**Maximum atomic spin moment and maximum gap near the Fermi level of point defects in crystals that contain selenium**

We calculated the maximum atomic spin moment and maximum gap near the Fermi level of 6 point defects in crystals that contain selenium with LDA, using VASP 6.6.1. The results are collected in the table. Before these calculations, all structures had already been relaxed with PBE.

| crystal | crystal structure | defect | max. spin moment of an atom (μB) | max. gap near the Fermi level (eV) |
|---|---|---|---|---|
| Ga2HgSe4 | I-4 | 10% Ti | 0.65 | 0.82 |
| Ga2In2SeS3 | Pm | Pb-doped, cell of 32 atoms | 0.17 | 0.85 |
| HfSeS | – | Se vacancy, sheet, cell of 35 atoms | 0.00 | 0.96 |
| ZrSeS | – | Se vacancy (site 2 of 3), sheet, cell of 23 atoms | 0.00 | 1.04 |
| Mo3Se2S4 | – | I-doped, sheet, cell of 27 atoms | 0.45 | 1.20 |
| Al2TeSe | – | Bi-doped, sheet, cell of 48 atoms | 0.26 | 1.24 |

The largest maximum gap near the Fermi level in the table was found for Bi-doped Al2TeSe, at 1.24 eV. The smallest maximum gap near the Fermi level was that of Ga2HgSe4 with 10% Ti, at 0.82 eV. Sorting the crystals by maximum atomic spin moment did not bring the maximum gap near the Fermi level into any clear order.